**Crystals that contain silicon: minimum direct gaps**

Here we compare minimum direct gaps for 12 crystals that contain silicon. The values come from calculations with RPBE, run in GPAW 26.7.0. Before these calculations, the crystal structures had been relaxed with another method, r2SCAN. Unlike the other values, the mean atomic mass is not computed. It is read off the formula.

```
crystal	mean atomic mass (u)	minimum direct gap (eV)
Zn2SiGeP4 (Pc)	44.42	1.5
HfSi3C4 (P3m1)	38.85	1.3
SiSnSe4 (I-4)	77.11	1.8
Si11Ge (Pmm2)	31.80	0.7
Hf2SiGeO8 (I-4m2)	48.81	5.1
ZrHf2SiO8 (I-4m2)	50.36	4.4
SiGe2 (P3m1)	57.78	0.3
SiGeSnSe6 (Cc)	77.03	1.4
SiGeSnS6 (Cc)	45.75	2.0
SiGeSnTe6 (Cc)	109.45	0.5
Hf2TiSiO8 (I-4m2)	46.74	3.8
SiGeSnO6 (Cc)	35.05	3.0
```

Mean atomic mass and minimum direct gap do not follow each other in any clear way in this set. In the series SiGeSnO6 3.0 eV, SiGeSnS6 2.0 eV, SiGeSnSe6 1.4 eV, SiGeSnTe6 0.5 eV, only one element is replaced, down the same group. The minimum direct gap drops step by step. The largest minimum direct gap belongs to Hf2SiGeO8 (5.1 eV). The smallest minimum direct gap belongs to SiGe2 (0.3 eV). Of the crystals listed, 4 contain oxygen. On average their minimum direct gap is 4.1 eV, against 1.2 eV for the rest.